### Maximum zone-centre phonon frequency without LO shift and band gap of crystals that contain hydrogen

We calculated the maximum zone-centre phonon frequency without LO shift and band gap of 8 crystals that contain hydrogen with r2SCAN+D3(BJ). The calculations were run in the unnamed plane-wave code. The results are in the table. We did not calculate the mean atomic mass. It comes directly from the formula of each crystal.

| crystal | structure | mean atomic mass (u) | max. phonon at Γ, no LO shift (cm⁻¹) | band gap (eV) |
|---|---|---|---|---|
| CaMgH4O4 | C2/m | 13.2 | 3826.52 | 4.87 |
| HSeC2 | C2/c | 26.0 | 3223.27 | 1.10 |
| H5C7 | P2_1 | 7.4 | 3212.64 | 2.99 |
| H4C4NO | C2/c | 8.2 | 3208.40 | 2.68 |
| HC2 | P2_1/c | 8.3 | 3195.65 | 2.53 |
| SnH9C3I | P2_1/m | 20.8 | 3157.89 | 4.32 |
| H13C14S2N2 | P-1 | 8.8 | 3111.53 | 0.90 |
| CaHBr | P4/nmm | 40.3 | 1049.38 | 4.46 |

There is no clear trend between mean atomic mass and band gap in this set of crystals. Of all the crystals, CaMgH4O4 has the largest band gap (4.87 eV). H13C14S2N2 has the smallest band gap (0.90 eV).